Formation energy and lattice parameter a of crystals of space group Imma that contain fluorine

Here we look at 9 crystals of space group Imma that contain fluorine. The table shows their formation energy and lattice parameter a. We calculated these values with PBE+U, using VASP.

```
crystal,formation energy (eV/atom),a (Å)
KVZnF6,-3.01,7.27
RbVZnF6,-3.03,7.33
Li2VNiF7,-2.91,7.36
MgTl2NiF7,-2.58,7.41
NaMn3F7,-2.92,7.47
CsMnFeF6,-2.92,7.61
GaTl2NiF7,-2.47,7.73
Tl2Fe2F7,-2.44,7.94
CoAg2PdF7,-1.69,8.06
```

Which crystal has the highest formation energy? The answer is CoAg2PdF7, with -1.69 eV/atom. The lowest formation energy is found for RbVZnF6, with -3.03 eV/atom. There is a tendency in the table. Crystals with a higher formation energy generally show a larger lattice parameter a. It holds for most crystals, but not necessarily for all. Not every crystal follows this trend. Compare MgTl2NiF7 with CsMnFeF6. MgTl2NiF7 has the higher formation energy of the two, -2.58 eV/atom against -2.92 eV/atom. Yet its lattice parameter a is smaller, 7.41 Å against 7.61 Å. Some crystals contain vanadium. There are 3 of them. On average, their formation energy is -2.98 eV/atom. For the others, the average is -2.50 eV/atom. A calculation does not prove that a crystal can be made. Some of these crystals exist only on paper.